This section reports calculated maximum gap near the Fermi level and distance to the site's neighbours for 17 point defects in crystals that contain germanium. All values come from PBEsol calculations carried out in VASP 6.6.1.

| crystal | crystal structure | defect | max. gap near the Fermi level (eV) | mean distance to neighbours (Å) |
|---|---|---|---|---|
| Zr2SiGeO8 | I-4 | Ta-doped, cell of 24 atoms | 3.39 | 2.16 |
| Ba2ZnGe2O7 | P-42_1m | Ga-doped, cell of 24 atoms | 3.17 | 1.85 |
| Mg2SiGeN4 | Pc | In-doped, cell of 32 atoms | 2.98 | 2.10 |
| Hf2GeSnO6 | – | Nb-doped, sheet, cell of 30 atoms | 2.22 | 2.04 |
| HfGeO4 | Cmmm | 25% F, −0.8% biaxial strain in the (010) plane | 2.07 | 2.08 |
| SiGe5N8 | I-4 | In-doped, cell of 28 atoms | 1.79 | 2.08 |
| Mg2GeSnO6 | R3 | Sb-doped, cell of 40 atoms | 1.76 | 2.28 |
| Ge3N4 | I-43d | S-doped, cell of 28 atoms | 1.19 | 2.25 |
| Ge2SnN4 | P2_1/m | Al-doped, cell of 28 atoms | 1.17 | 1.87 |
| GeSnO4 | Pmn2_1 | In-doped, cell of 24 atoms | 1.11 | 2.12 |
| MgZnGe2O6 | R3 | Au-doped, cell of 40 atoms | 1.07 | 2.15 |
| ZnGeP2 | I-42d | As-doped, cell of 32 atoms | 1.06 | 2.42 |
| Ti2Pt2SiGe | P-4m2 | 25% Ta, −0.75% biaxial strain in the (001) plane | 0.92 | 2.53 |
| Si3GeSn | Cm | Sb-doped, cell of 30 atoms | 0.43 | 2.60 |
| Si3Ge5Sn2 | C2 | 6.67% C | 0.34 | 2.12 |
| Si4Ge | R3m | As-doped, cell of 30 atoms | 0.31 | 2.42 |
| Si7Ge | Pmm2 | As-doped, cell of 32 atoms | 0.27 | 2.42 |

The maximum gap near the Fermi level ranges from 0.27 eV for As-doped Si7Ge up to 3.39 eV for Ta-doped Zr2SiGeO8. The distance to the site's neighbours and the maximum gap near the Fermi level broadly move in opposite directions: entries whose distance to the site's neighbours is larger mostly have a maximum gap near the Fermi level that is smaller. Ta-doped Zr2SiGeO8 and Al-doped Ge2SnN4 illustrate an exception: the distance to the site's neighbours of Ta-doped Zr2SiGeO8 (2.16 Å) is larger than that of Al-doped Ge2SnN4 (1.87 Å), but the maximum gap near the Fermi level of Ta-doped Zr2SiGeO8 (3.39 eV) is larger than that of Al-doped Ge2SnN4 (1.17 eV). Likewise, Sb-doped Mg2GeSnO6 has a larger distance to the site's neighbours than Si3Ge5Sn2 with 6.67% C (2.28 Å and 2.12 Å respectively), whereas its maximum gap near the Fermi level, at 1.76 eV, is larger than that of Si3Ge5Sn2 with 6.67% C, at 0.34 eV. In-doped Mg2SiGeN4 and In-doped GeSnO4 have almost the same distance to the site's neighbours (2.10 Å and 2.12 Å) but a clearly different maximum gap near the Fermi level (2.98 eV and 1.11 eV).